Lattice parameter a and formation energy across crystals of space group I-43m that contain arsenic

This table gives lattice parameter a and formation energy for 12 crystals of space group I-43m that contain arsenic. Calculations done in VASP 6.6.1 at the PBE level. Mean atomic mass here is a formula value, not an output of the runs.

| crystal | a (Å) | formation energy (eV/atom) | mean atomic mass (u) |
|---|---|---|---|
| Ni3Ge5As6 | 10.192 | 0.04 | 70.63 |
| Cd2Ni3Si3As6 | 10.181 | 0.02 | 66.76 |
| Ni3Si3Ge2As6 | 10.055 | 0.00 | 61.08 |
| Ni3Pd2Si3As6 | 9.973 | 0.00 | 65.91 |
| Tm6Mn6As17 | 10.556 | −0.38 | 90.24 |
| Dy6Fe6As12P5 | 10.342 | −0.47 | 81.52 |
| Sm6Co6As17 | 10.498 | −0.59 | 87.22 |
| Nd6Co6As17 | 10.562 | −0.61 | 85.96 |
| Tb6Ni6As17 | 10.432 | −0.62 | 88.95 |
| Ca3Ni4As4 | 7.365 | −0.69 | 59.52 |
| La6Co6As17 | 10.650 | −0.69 | 84.85 |
| La6Ni6As17 | 10.657 | −0.77 | 84.80 |

Largest value of lattice parameter a is for La6Ni6As17 (10.657 Å). Smallest is for Ca3Ni4As4 (7.365 Å). Where the mean atomic mass is higher, the lattice parameter a is mostly larger as well. Not all pairs follow. For Tb6Ni6As17, mean atomic mass is 88.95 u and lattice parameter a is 10.432 Å. For La6Ni6As17, mean atomic mass is 84.80 u and lattice parameter a is 10.657 Å. So the higher mean atomic mass comes with the smaller lattice parameter a here. Another exception: Tm6Mn6As17 against La6Co6As17. The mean atomic mass of Tm6Mn6As17 is higher, 90.24 u against 84.85 u. Its lattice parameter a is still smaller, 10.556 Å against 10.650 Å.